### Crystals of space group P-31m that contain tellurium: calculated band gap and lattice parameter a

We report the band gap and lattice parameter a of 6 crystals of space group P-31m that contain tellurium, calculated at the r2SCAN+rVV10 level with the unnamed plane-wave code.

\begin{tabular}{lrr}
\hline
crystal & band gap (eV) & a (Å) \\
\hline
Ge2Te3 & 0.000 & 6.94 \\
AlPbTe3 & 0.000 & 7.41 \\
Mg5ZnTe6 & 0.297 & 7.23 \\
AlSnTe3 & 0.785 & 7.13 \\
AlGeTe3 & 1.356 & 6.93 \\
AlSiTe3 & 1.394 & 6.86 \\
\hline
\end{tabular}

The lattice parameter a and the band gap broadly move in opposite directions: where the lattice parameter a is larger, the band gap is mostly smaller. Mg5ZnTe6 and Ge2Te3 go against this trend: Mg5ZnTe6 has the larger lattice parameter a of the two (7.23 Å against 6.94 Å), yet its band gap is larger (0.297 eV against 0.000 eV).